**Results for crystals of space group P2_1/m that contain oxygen: volume per atom and lattice parameter c**

For 8 crystals of space group P2_1/m that contain oxygen, the following table gives the volume per atom and lattice parameter c as calculated with PET-MAD-S 1.6+D3(BJ) in UPET. Unlike the other values, the mean atomic mass follows from the formula and requires no calculation.

| crystal | volume per atom (Å³) | c (Å) | mean atomic mass (u) |
|---|---|---|---|
| CdBiClO2 | 18.505 | 7.6114 | 77.77 |
| CdSnO2 | 16.706 | 7.6647 | 65.78 |
| ZrHfO4 | 11.606 | 7.3006 | 55.62 |
| MgSnO2 | 15.649 | 7.4536 | 43.75 |
| RbHO | 16.147 | 5.9539 | 34.16 |
| V2O5 | 11.200 | 7.0437 | 25.98 |
| KClO3 | 16.588 | 6.8468 | 24.51 |
| NaHO | 9.577 | 5.1110 | 13.33 |

The lattice parameter c and the mean atomic mass largely go together: a larger lattice parameter c usually comes with a higher mean atomic mass. The tendency does not hold for CdSnO2 and CdBiClO2. With 7.6647 Å against 7.6114 Å, CdSnO2 has the larger lattice parameter c, yet its mean atomic mass is lower: 65.78 u against 77.77 u. The lattice parameter c is largest for CdSnO2, at 7.6647 Å, and smallest for NaHO, at 5.1110 Å.